Listed here are 10 sheets that contain sulfur with their layer spacing and effective electron mass. The values come from calculations with LDA, run in CP2K 2026.2.

```
crystal         form  layer spacing (Å)  electron mass (mₑ)
ScAgP2S6    2 layers               6.22                 1.8
MoS2        5 layers               5.93                 0.6
TiSn2S6     2 layers               5.57                 0.6
GaS         2 layers               7.54                 0.5
Al2SeS      2 layers               7.93                 0.5
SnSeS       5 layers               5.75                 0.3
InS         3 layers               7.97                 0.2
Ga4Se3S     2 layers               7.82                 0.2
Bi2Sb2Te5S  2 layers               9.95                 0.1
As2Te2S     2 layers               9.44                 0.1
```

The layer spacing and the effective electron mass mostly move in opposite directions in this table. Compared with SnSeS, ScAgP2S6 has a larger layer spacing, 6.22 Å against 5.75 Å. Even so, its effective electron mass of 1.8 mₑ is larger than that of SnSeS, 0.3 mₑ.